# Table of work function and density of states near the Fermi level for films that contain copper

The work function and density of states near the Fermi level given here for 16 films that contain copper are results of LDA calculations run in GPAW. All crystal structures had previously been relaxed using PBE.

```
crystal	crystal structure	film	work function (eV)	DOS within 0.2 eV of the Fermi level (states/eV per atom)
Cu3Pd(111)	Cu3Au type	4.3 Å	5.27	0.434
YCu(110)	–	7 Å, Y at the surface	3.44	0.920
Al2CuRu(110)	Cmme	8.7 Å	4.88	0.521
Cu2Ag(0001)	–	7 Å, Cu at the surface	4.59	0.354
CoCuSi2(100)	Pmn2_1	12.0 Å	4.95	0.470
YSc2Cu3(110)	–	7 Å, Sc at the surface	3.70	1.111
Al4CuIr(100)	I422	9.1 Å	4.40	0.382
CuSi2P3(11-20)	P3m1	7.5 Å	4.87	0.488
ZrCuSiAs(100)	P4/nmm	7.3 Å	4.78	0.513
Al2Cu(101)	I4/mcm	7.6 Å	4.64	0.377
MgCoCu(0001)	–	13 Å, Mg at the surface	4.38	0.852
AlCu3(100)	Pmmn	6.4 Å	4.88	0.435
CuPt(11-20)	R-3m	4.1 Å	5.25	1.273
CuPt2Ge3(100)	–	12 Å, Cu at the surface	4.59	0.473
Cu2Ru3(001)	–	10 Å, Cu at the surface	4.72	1.355
Al3Cu2(10-10)	P-3m1	14.4 Å	4.80	0.335
```

No clear trend links the density of states near the Fermi level to the work function here.